**Table of mean nearest-neighbour distance, density and formation energy for crystals that contain cadmium**

Values of mean nearest-neighbour distance, density and formation energy for 17 crystals that contain cadmium follow. They were calculated with PET-OMat-S in UPET 0.3.1. The mean atomic mass is not calculated but follows from the formula.

| crystal | mean nearest-neighbour distance (Å) | density (g/cm³) | mean atomic mass (u) | formation energy (eV/atom) |
|---|---|---|---|---|
| CdRe6GeC2 (P4/mmm) | 2.2210 | 15.738 | 132.63 | 0.54 |
| CdHgC2S6 (R-3) | 1.9227 | 4.113 | 52.94 | 0.15 |
| Cd2GeSnAs4 (Aem2) | 2.5575 | 5.269 | 89.48 | −0.07 |
| Cd2AgRh (Heusler) | 2.8580 | 10.063 | 108.90 | −0.08 |
| Li2CdCo6Si3 (Cmmm) | 2.4052 | 6.657 | 47.01 | −0.24 |
| Cd3Pd3Sb2 (Pm) | 2.7751 | 9.159 | 112.50 | −0.26 |
| Cd3PtTeSe3 (P4/mmm) | 2.8246 | 8.002 | 112.10 | −0.27 |
| ErYGaCd (F-43m) | 3.1539 | 7.534 | 109.57 | −0.46 |
| Cd3SnSe4 (Cmmm) | 2.8828 | 6.481 | 96.48 | −0.47 |
| CdPbS2 (P3m1) | 2.6451 | 5.167 | 95.93 | −0.49 |
| ZnCdTeSe (R3m) | 2.5842 | 5.372 | 96.09 | −0.56 |
| In2CdS4 (spinel) | 2.5954 | 4.667 | 67.18 | −0.61 |
| Zn7CdTe2S6 (P3m1) | 2.4061 | 4.560 | 63.60 | −0.65 |
| CsRbCdSnI6 (Pm) | 3.1875 | 4.375 | 121.09 | −1.06 |
| CdSn2Cl6 (P-31m) | 2.7372 | 3.556 | 62.50 | −1.18 |
| Mg3CdS4 (P3m1) | 2.4778 | 2.729 | 39.20 | −1.23 |
| Rb2Cd2I3Cl3 (P-4m2) | 3.0070 | 3.992 | 88.28 | −1.27 |

Density and formation energy tend to rise together. Cd3SnSe4 is an exception: its density is higher than that of CdHgC2S6 (6.481 g/cm³ against 4.113 g/cm³), yet its formation energy is lower (−0.47 eV/atom against 0.15 eV/atom). The tendency fails for Cd3PtTeSe3 and Cd2GeSnAs4 too: although the density of Cd3PtTeSe3 (8.002 g/cm³) is higher than that of Cd2GeSnAs4 (5.269 g/cm³), its formation energy (−0.27 eV/atom) is lower than that of Cd2GeSnAs4 (−0.07 eV/atom). CdRe6GeC2 has the highest formation energy (0.54 eV/atom), Rb2Cd2I3Cl3 the lowest formation energy (−1.27 eV/atom).